# Table of density and volume per atom for elemental crystals

7 elemental crystals were calculated with TM in ABACUS 3.10.1. The table gives their density and volume per atom.

<table>
<tr><th>crystal</th><th>density (g/cm³)</th><th>volume per atom (Å³)</th></tr>
<tr><td>W (bcc)</td><td>19.68</td><td>15.5</td></tr>
<tr><td>Bi (bcc)</td><td>11.66</td><td>29.8</td></tr>
<tr><td>Ag (fcc)</td><td>10.76</td><td>16.6</td></tr>
<tr><td>Mo (bcc)</td><td>10.25</td><td>15.6</td></tr>
<tr><td>Cu (fcc)</td><td>9.33</td><td>11.3</td></tr>
<tr><td>Sn (I4_1/amd)</td><td>7.56</td><td>26.1</td></tr>
<tr><td>Ti (bcc)</td><td>4.63</td><td>17.2</td></tr>
</table>

Of all entries, W reaches the highest density (19.68 g/cm³), while Ti has the lowest (4.63 g/cm³). Knowing the density of an entry says little about its volume per atom in this table. To get density, divide the mean atomic mass by the volume per atom. If the mass is in u and the volume in Å³, a factor of 1.6605 gives g/cm³.